Here are 14 point defects in crystals that contain titanium, each with its distance to the site's neighbours, change in volume per atom and maximum gap near the Fermi level. The numbers come from calculations with PBE, run in VASP.

| crystal | crystal structure | defect | mean distance to neighbours (Å) | change in volume (%) | max. gap near the Fermi level (eV) |
|---|---|---|---|---|---|
| SrTi2PbO6 | I4mm | Nb-doped, cell of 30 atoms | 1.996 | -2.1 | 1.964 |
| BaTiO3 | Amm2 | Nb-doped, +0.5% biaxial strain in the (001) plane, cell of 30 atoms | 2.003 | -1.4 | 1.937 |
| Sr2TiSnO6 | I4/m | Ca-doped, cell of 40 atoms | 2.818 | -0.7 | 2.820 |
| Ba2HfTiO6 | Fm-3m | 25% K | 2.917 | -0.5 | 2.486 |
| TiZn2O4 | P4_122 | Cu-doped, cell of 28 atoms | 2.002 | -0.2 | 1.729 |
| TiNiSn | I-4m2 | 12.5% Nb, +0.75% biaxial strain in the (001) plane | 2.573 | 0.2 | 0.451 |
| Mg2TiGeO6 | R3 | Li-doped, cell of 40 atoms | 2.194 | 0.2 | 3.172 |
| TiO2 | P4_2/mnm | N-doped, cell of 24 atoms | 2.011 | 0.7 | 1.103 |
| Sr2HfTiO6 | I4/m | K-doped, cell of 30 atoms | 2.901 | 0.8 | 2.629 |
| ZrTi3O8 | C222 | Nb-doped, cell of 36 atoms | 1.991 | 1.1 | 2.335 |
| ZrTiPb2O6 | P4mm | Lu-doped, cell of 40 atoms | 2.176 | 2.5 | 2.430 |
| TiSi2GeN4O2 | P1 | 25% Cl | 2.321 | 7.4 | 3.015 |
| ZrTiO4 | P2_1 | Bi-doped, cell of 24 atoms | 2.305 | 7.5 | 1.880 |
| BaSrTi2O6 | Amm2 | 8.33% P | 2.431 | 8.5 | 0.652 |

Of all the crystals here, Li-doped Mg2TiGeO6 has the largest maximum gap near the Fermi level, at 3.172 eV. TiNiSn with 12.5% Nb has the smallest, at 0.451 eV. Sorting the crystals by distance to the site's neighbours does not sort them by maximum gap near the Fermi level in any recognisable way. Take N-doped TiO2 and Nb-doped ZrTi3O8. Their distance to the site's neighbours is almost equal, at 2.011 Å and 1.991 Å. Yet the maximum gap near the Fermi level is 1.103 eV for one and 2.335 eV for the other.